For a first look at point defects in crystals that contain rhenium, the table shows the maximum shift of a host atom and outward shift of the neighbours of 6 of them, as calculated with MACE-MPA-0 in MACE 0.3.16.

| crystal | crystal structure | defect | max. shift of a host atom (Å) | mean outward shift of neighbours (Å) |
|---|---|---|---|---|
| IrRe3 | I4/mmm | Ir-on-Re antisite (site 1 of 2), cell of 32 atoms | 0.02 | 0.01 |
| Ti2ReB2 | P4/mbm | Re vacancy, cell of 29 atoms | 0.13 | 0.03 |
| ReW2MoS8 | – | S-on-W antisite, sheet, cell of 36 atoms | 0.33 | 0.03 |
| Re2MoO9 | Cmmm | O vacancy (site 3 of 4), cell of 23 atoms | 0.11 | 0.06 |
| Re3MoO12 | Im-3m | O vacancy (next to 2 Re), cell of 31 atoms | 0.29 | 0.08 |
| ReMoO6 | P4mm | O vacancy (next to 1 Mo and 1 Re), cell of 31 atoms | 0.36 | 0.13 |

There is a tendency here: a larger outward shift of the neighbours usually goes along with a larger maximum shift of a host atom. The O vacancy in Re2MoO9 and the S-on-W antisite in ReW2MoS8 go against this. With 0.06 Å, the O vacancy in Re2MoO9 has the larger outward shift of the neighbours (for the S-on-W antisite in ReW2MoS8 it is 0.03 Å), but the maximum shift of a host atom of the O vacancy in Re2MoO9, 0.11 Å, is smaller than that of the S-on-W antisite in ReW2MoS8, 0.33 Å. On average, the outward shift of the neighbours is 0.09 Å for the 3 crystals that contain oxygen and 0.02 Å for the remaining ones. The largest outward shift of the neighbours belongs to the O vacancy in ReMoO6 (0.13 Å), and the smallest to the Ir-on-Re antisite in IrRe3 (0.01 Å).